## Results for crystals with the Heusler structure: degree of spin polarisation near the Fermi level and net spin moment per atom

Below are the degree of spin polarisation near the Fermi level and net spin moment per atom of 8 crystals with the Heusler structure. They were calculated with FLEUR MaX-R8.1, using PBE. These calculations started from structures that had already been relaxed with LDA.

```
crystal  degree of spin polarisation (%)  net moment per atom (μB)
MnCrGa2                            52.69                      1.04
FeCo2Si                            57.90                      1.30
MnCrGe2                            46.86                      0.68
MnCrAl2                            57.15                      1.10
CrCo2Si                            98.96                      1.00
AlCo2Mo                            31.71                      0.69
Co2RuSi                            53.15                      0.94
VCo2Si                             35.08                      0.70
```

A larger net spin moment per atom generally went together with a higher degree of spin polarisation near the Fermi level. MnCrAl2 was an exception when compared with CrCo2Si. Its net spin moment per atom was larger, 1.10 μB against 1.00 μB, and yet its degree of spin polarisation near the Fermi level was lower, 57.15 % against 98.96 %.